Crystals of space group R-3c that contain oxygen and their minimum direct gap and mean nearest-neighbour distance

The minimum direct gap and mean nearest-neighbour distance shown here for 16 crystals of space group R-3c that contain oxygen were not measured but calculated, with PBE as implemented in VASP 6.6.1. Unlike the other columns, the mean atomic mass was derived from the formula of each crystal rather than calculated.

```
crystal    mean atomic mass (u)  minimum direct gap (eV)  mean nearest-neighbour distance (Å)
CoCO3                     23.79                    0.639                                 1.46
TeO3                      43.90                    1.185                                 1.95
Ba4PdO6                   68.34                    1.253                                 2.33
Rb3CuO2                   58.66                    1.430                                 2.37
Rb6Br4O                   77.13                    1.517                                 3.04
Sr4PdO6                   50.26                    1.571                                 2.26
K6Br4O                    51.84                    1.673                                 2.90
LuCrO3                    54.99                    1.687                                 2.01
Cs6I4O                   120.10                    1.872                                 3.31
Na3AuO2                   49.66                    2.339                                 2.19
Sr3MgPtO6                 52.57                    2.603                                 2.18
YBO3                      29.54                    3.499                                 1.86
ScAlO3                    23.99                    3.943                                 1.93
LaLuO3                    72.38                    4.422                                 2.22
Lu2O3                     79.59                    4.590                                 2.18
Al2O3                     20.39                    5.853                                 1.87
```

For these crystals, the mean nearest-neighbour distance was not a useful guide to the minimum direct gap, as the two showed no clear relation. Of the crystals in the table, Al2O3 had the largest minimum direct gap, at 5.853 eV, and CoCO3 the smallest, at 0.639 eV. The mean nearest-neighbour distance was almost equal for Na3AuO2 (2.19 Å) and Lu2O3 (2.18 Å), whereas the minimum direct gap was 2.339 eV for the former and 4.590 eV for the latter.